Phosphorus-doped crystals: calculated distance to the site's neighbours and substitution energy

We have now completed r2SCAN calculations in the unnamed code for 7 phosphorus-doped crystals, and the table below gives the resulting distance to the site's neighbours and substitution energy for each of them.

| crystal | crystal structure | defect | mean distance to neighbours (Å) | substitution energy (eV) |
|---|---|---|---|---|
| TiB | Pnma | P-doped, cell of 32 atoms | 1.9962 | -0.633 |
| Ca4In4SbAs3 | R3m | P-doped, cell of 48 atoms | 2.9600 | -0.299 |
| Sr3SnO | Pm-3m | P-doped, cell of 35 atoms | 3.6062 | 0.379 |
| Cu3SbSe4 | Pmn2_1 | P-doped, cell of 32 atoms | 2.2866 | 0.581 |
| Re3SnTe4S4 | R3m | P-doped, cell of 48 atoms | 2.3757 | 0.736 |
| Cu2S | Cmcm | P-doped, cell of 24 atoms | 2.2193 | 0.748 |
| BaAl2O4 | P6_322 | P-doped, cell of 42 atoms | 2.3003 | 7.145 |

We see no clear relation between the substitution energy and the distance to the site's neighbours in this table. Defect energies are reported for neutral defects, with atoms exchanged against the pure elements.